Calculated values of density, band gap and lattice parameter b are given below for 7 crystals of space group Pm that contain nitrogen. All calculations used PBE and were run in VASP. Band gaps from PBE are typically lower than those measured. Densities from PBE are usually a little low, as the volumes it gives are slightly larger than measured. It should be borne in mind that some of these crystals exist only on paper, and the calculations do not establish whether all of them can be made.

| crystal | density (g/cm³) | band gap (eV) | b (Å) |
|---|---|---|---|
| Na2H2IN | 2.97 | 0.000 | 3.32 |
| YScBN3 | 3.96 | 0.881 | 3.00 |
| Ge3P2N2 | 4.44 | 0.000 | 3.27 |
| YScAlN3 | 4.77 | 0.666 | 3.18 |
| YScGaN3 | 5.53 | 1.069 | 3.22 |
| SiGe3SnPbN8 | 5.92 | 0.611 | 3.20 |
| Ga2In2AsN3 | 6.11 | 0.000 | 3.58 |

- The lattice parameter b ranges from 3.00 Å for YScBN3 to 3.58 Å for Ga2In2AsN3.
- Crystals whose lattice parameter b is larger mostly show a smaller band gap.
- YScGaN3 and YScAlN3 are an exception: the lattice parameter b of YScGaN3 is larger (3.22 Å against 3.18 Å), but its band gap of 1.069 eV is larger than that of YScAlN3 (0.666 eV).